### Calculated change in volume per atom and distance to the site's neighbours for point defects in crystals that contain carbon

This table lists the change in volume per atom and distance to the site's neighbours of 19 point defects in crystals that contain carbon. All values were calculated with r2SCAN in the unnamed code.

| crystal | crystal structure | defect | change in volume (%) | mean distance to neighbours (Å) |
|---|---|---|---|---|
| TiTa3C3 | R3m | 16.7% P | 5.360 | 2.5023 |
| Mo2C | P-31m | Si-doped, cell of 27 atoms | 3.342 | 2.4360 |
| SiC | P6_3mc | Se-doped, cell of 48 atoms | 1.498 | 2.0657 |
| Ga2Mo2C | P6_3/mmc | Sn-doped, cell of 40 atoms | 1.158 | 2.9334 |
| Ti2CN | P4/mmm | Nb-doped, cell of 32 atoms | 0.833 | 2.1766 |
| Ti3AlC | Pm-3m | Pb-doped, cell of 40 atoms | 0.793 | 3.0151 |
| Ti2SnC | P6_3/mmc | 12.5% B, +1.6% biaxial strain in the (0001) plane | 0.381 | 2.1894 |
| Si5Ge5SnC | Pm | Al-doped, cell of 24 atoms | 0.250 | 2.3986 |
| TiNb5C3N3 | Cm | 16.7% O | 0.124 | 2.3365 |
| GeSn2C | P-4m2 | In-doped, cell of 32 atoms | -0.197 | 2.4554 |
| Zr3TiWC5 | R3m | 11.1% Hf | -0.206 | 2.2965 |
| Sc4C3 | R-3m | 4.76% N | -0.438 | 2.4080 |
| ScTaC2 | R-3m | N-doped, cell of 28 atoms | -0.496 | 2.2738 |
| Si9GeC4 | Cm | P-doped, cell of 28 atoms | -0.703 | 1.8625 |
| Al2CS | R3m | N-doped, −3.6% biaxial strain in the (0001) plane, cell of 28 atoms | -0.721 | 1.9422 |
| Ti3Ta3Si2C4 | P3m1 | V-doped, cell of 48 atoms | -0.747 | 2.1838 |
| WMoSi4C6 | P3m1 | B-doped, cell of 48 atoms | -1.256 | 1.7576 |
| NbSi6C7 | R3m | 16.7% P | -1.355 | 1.8520 |
| Si8GeC7 | Pm | B-doped, cell of 32 atoms | -2.195 | 1.8160 |

Compare the distance to the site's neighbours with the change in volume per atom. On the whole, a larger distance to the site's neighbours comes with a larger change in volume per atom. Take Sc4C3 with 4.76% N and Se-doped SiC. The distance to the site's neighbours of Sc4C3 with 4.76% N is larger, 2.4080 Å against 2.0657 Å. But its change in volume per atom is smaller, -0.438 % against 1.498 %. In-doped GeSn2C against Nb-doped Ti2CN breaks the tendency too. The distance to the site's neighbours is 2.4554 Å for In-doped GeSn2C and 2.1766 Å for Nb-doped Ti2CN, so In-doped GeSn2C has the larger distance to the site's neighbours. Even so, In-doped GeSn2C has the smaller change in volume per atom, with -0.197 % against 0.833 %. The largest distance to the site's neighbours belongs to Pb-doped Ti3AlC (3.0151 Å). The smallest distance to the site's neighbours belongs to B-doped WMoSi4C6 (1.7576 Å). The 7 crystals that contain silicon have a mean distance to the site's neighbours of 1.9909 Å. For the others the mean is 2.4138 Å. Here is a pair with almost the same distance to the site's neighbours: Si-doped Mo2C at 2.4360 Å, Al-doped Si5Ge5SnC at 2.3986 Å. The change in volume per atom tells them apart. It is 3.342 % for Si-doped Mo2C and 0.250 % for Al-doped Si5Ge5SnC.